In this example we computed the distance to the site's neighbours and change in volume per atom of 10 point defects in crystals that contain vanadium. Every calculation used GFN1-xTB and was run in tblite.

```
crystal   crystal structure                      defect  mean distance to neighbours (Å)  change in volume (%)
VWMo2S8                Pmm2                    6.25% As                             2.59                −2.838
Ti4VCrC4               C2/m   S-doped, cell of 30 atoms                             2.25                 2.788
Ti3VC2N2                R3m                     12.5% S                             2.24                 2.330
V2CN                 P4/mmm   P-doped, cell of 32 atoms                             2.22                 3.385
TiVC2                P4/mmm  Sc-doped, cell of 32 atoms                             2.14                −0.722
TiVCN                   R3m                    14.3% Sn                             2.12                −0.638
VC                rock salt                    12.5% Ti                             2.10                 0.304
V3CN2                 P-3m1   B-doped, cell of 24 atoms                             2.09                 0.287
VN                NiAs type                     12.5% O                             2.03                 1.351
V2N                   P-31m   O-doped, cell of 27 atoms                             2.03                 0.135
```

Averaged over the 6 crystals that contain nitrogen, the distance to the site's neighbours was 2.12 Å. Averaged over the others, it was 2.27 Å. Sorting the crystals by change in volume per atom did not put the distance to the site's neighbours in any clear order.